Formation energy, minimum direct gap and density across crystals of space group P1

For 8 crystals of space group P1, formation energy, minimum direct gap and density were calculated with r2SCAN using the unnamed plane-wave code. The results are tabulated below. Mean atomic masses are taken from the formulas, not from the calculations.

```
crystal        formation energy (eV/atom)  mean atomic mass (u)  minimum direct gap (eV)  density (g/cm³)
Al2GaInSbAs3                      -0.4293                    73                     0.81             4.72
Li2ZnGeTe2Se2                     -0.7569                    71                     1.84             4.42
PtSi3P2                           -0.4586                    57                     1.39             5.51
SiGeSnO6                          -2.0737                    35                     3.83             4.05
ScAlGa2O6                         -2.7662                    31                     4.00             4.73
YAl6InO12                         -3.0906                    28                     4.58             4.30
YAl6GaO12                         -3.1353                    26                     4.98             4.12
Si3GeO8                           -2.6487                    24                     5.84             2.25
```

The formation energy and the minimum direct gap largely run against each other: a higher formation energy usually comes with a smaller minimum direct gap. One exception is Si3GeO8 compared with YAl6InO12: its formation energy is higher (-2.6487 eV/atom against -3.0906 eV/atom), but its minimum direct gap is larger (5.84 eV against 4.58 eV). Averaged over the 5 crystals that contain oxygen, the formation energy is -2.7429 eV/atom. For the rest it is -0.5483 eV/atom.